Mean nearest-neighbour distance and net spin moment per atom of films with (010) faces

For 6 films with (010) faces we have calculated the mean nearest-neighbour distance and net spin moment per atom with LDA, and the runs were done in the unnamed plane-wave code. The results are tabulated below.

```
crystal         crystal structure                     film  mean nearest-neighbour distance (Å)  net moment per atom (μB)
Hf2V2SO7(010)                   –   13 Å, S at the surface                                 1.97                     0.157
TiVO4(010)                   Cmmm                    6.4 Å                                 1.82                     0.167
HfVO4(010)                      –   13 Å, O at the surface                                 1.91                     0.167
Hf2V2SeO7(010)                  –  13 Å, Se at the surface                                 1.98                     0.183
FeCoNi(010)                  Imm2                    7.0 Å                                 2.39                     1.594
FeCo2Pt(010)                 C2/m                    3.9 Å                                 2.35                     1.714
```

The largest net spin moment per atom in the table belongs to FeCo2Pt(010) (1.714 μB), and the smallest to Hf2V2SO7(010) (0.157 μB). Where the net spin moment per atom is larger, the mean nearest-neighbour distance is mostly larger as well, though not in every case. It does not hold for TiVO4(010) against Hf2V2SO7(010): net spin moment per atom 0.167 μB against 0.157 μB, but mean nearest-neighbour distance 1.82 Å against 1.97 Å, so the mean nearest-neighbour distance of TiVO4(010) is smaller. The 3 crystals that contain hafnium have a mean net spin moment per atom of 0.169 μB, against 1.158 μB for the others.